This table covers 11 crystals that contain boron. For each one it gives the elastic constant C11, mean nearest-neighbour distance and bulk modulus. We calculated these with MACE-MPA-0, using MACE.

```
crystal      structure  C11 (GPa)  mean nearest-neighbour distance (Å)  bulk modulus (GPa)
Sc2Hf3BC4          R3m     352.46                                2.314               186.2
BSb        zinc blende     198.59                                2.296               139.3
TaNb3B3C           R3m     528.67                                2.282               293.8
AlB2Sb2As         P3m1     162.59                                2.243                92.2
ScVIr6B          F-43m     479.64                                2.230               291.7
LiCo6B4          P-6m2     366.96                                2.104               216.2
VMoB2           I4_1md     561.70                                2.055               290.8
B5Sb2AsP2          R3m     212.58                                2.051               139.8
MnCr2B2         P4/mbm     541.62                                2.041               265.6
MnMoB2          I4_1md     421.28                                2.030               240.3
AlB2PN2          I-4m2     313.68                                1.752               156.3
```

In the table, the mean nearest-neighbour distance ranges from 1.752 Å for AlB2PN2 to 2.314 Å for Sc2Hf3BC4. So Sc2Hf3BC4 has the largest mean nearest-neighbour distance and AlB2PN2 the smallest mean nearest-neighbour distance. We see no clear link between the elastic constant C11 and the mean nearest-neighbour distance here.